Here we report the mean nearest-neighbour distance, density of states near the Fermi level, surface energy and work function for 9 films with (11-20) faces that contain copper, all calculated with PBEsol using GPAW.

| crystal | crystal structure | film | mean nearest-neighbour distance (Å) | DOS within 0.2 eV of the Fermi level (states/eV per atom) | surface energy (J/m²) | work function (eV) |
|---|---|---|---|---|---|---|
| Al2CoCu3(11-20) | R-3m | 5.8 Å | 2.334 | 0.736 | 1.4 | 4.50 |
| CoCu2(11-20) | CdI2 type | 6.2 Å | 2.398 | 0.873 | 2.2 | 4.55 |
| AlNiCu(11-20) | P3m1 | 4.0 Å | 2.405 | 0.994 | 1.8 | 4.45 |
| NiCu(11-20) | R-3m | 8.7 Å | 2.410 | 1.169 | 2.4 | 4.60 |
| AlCuAg(11-20) | P3m1 | 5.6 Å | 2.499 | 0.385 | 1.2 | 4.19 |
| TiAl3Cu(11-20) | P3m1 | 6.2 Å | 2.541 | 0.782 | 1.5 | 4.30 |
| GaCu2Bi(11-20) | P-6m2 | 8.1 Å | 2.544 | 0.540 | 0.8 | 4.52 |
| Li4AlCu2Ag(11-20) | R-3m | 8.5 Å | 2.550 | 0.388 | 0.6 | 3.14 |
| CuAuSnBi(11-20) | P3m1 | 6.5 Å | 2.674 | 0.505 | 0.7 | 4.49 |

NiCu(11-20) has the largest work function in the table, at 4.60 eV, and Li4AlCu2Ag(11-20) has the smallest, at 3.14 eV. The data show a tendency for the density of states near the Fermi level to follow the work function, so crystals with a larger work function mostly show a higher density of states near the Fermi level. GaCu2Bi(11-20) and AlNiCu(11-20) run against this tendency: GaCu2Bi(11-20) has the larger work function (4.52 eV against 4.45 eV), yet its density of states near the Fermi level is lower (0.540 states/eV per atom against 0.994 states/eV per atom). The mean work function is 4.12 eV among the 5 crystals that contain aluminium and 4.54 eV among the others. Nearly equal work functions (4.55 eV for CoCu2(11-20), 4.52 eV for GaCu2Bi(11-20)) go with clearly different densities of states near the Fermi level (0.873 states/eV per atom and 0.540 states/eV per atom).